Calculated here with MS2 in GPAW: minimum direct gap and density of 15 crystals with the half-Heusler structure, one row per crystal. The column for mean atomic mass is fixed by each formula and was not calculated.

| crystal | minimum direct gap (eV) | density (g/cm³) | mean atomic mass (u) |
|---|---|---|---|
| HfPtSi | 2.2 | 12.1 | 134 |
| LiAlGe | 2.0 | 3.3 | 36 |
| LiAlSn | 1.7 | 3.9 | 51 |
| TiPdGe | 1.6 | 7.4 | 76 |
| TaFeSb | 1.6 | 11.7 | 120 |
| NbFeSb | 1.4 | 8.8 | 90 |
| YNiSb | 1.3 | 7.2 | 90 |
| TiNiSn | 1.3 | 7.4 | 75 |
| NbRhGe | 1.2 | 8.6 | 89 |
| NbRhSi | 1.0 | 7.4 | 75 |
| ZrNiSn | 1.0 | 8.0 | 90 |
| HfGaAu | 0.9 | 12.4 | 148 |
| LiAgS | 0.7 | 4.6 | 49 |
| TaAlPt | 0.6 | 12.3 | 134 |
| ScRhTe | 0.6 | 7.5 | 92 |

Crystals with a higher density tend to have a higher mean atomic mass as well, though not in every case. Compared with YNiSb, TiPdGe has a higher density, 7.4 g/cm³ against 7.2 g/cm³, and nevertheless a lower mean atomic mass, 76 u against 90 u. Also off the trend are NbFeSb and ScRhTe. The density of NbFeSb is higher (8.8 g/cm³ against 7.5 g/cm³), while its mean atomic mass is lower than that of ScRhTe (90 u against 92 u). Although the atoms of ScRhTe are heavier than those of NbFeSb, ScRhTe is the less dense of the two. Its volume per atom of 20.325 Å³ against 17.035 Å³ accounts for this. Among the 3 crystals that contain lithium, the mean density comes to 3.9 g/cm³, while the others have a mean of 9.2 g/cm³.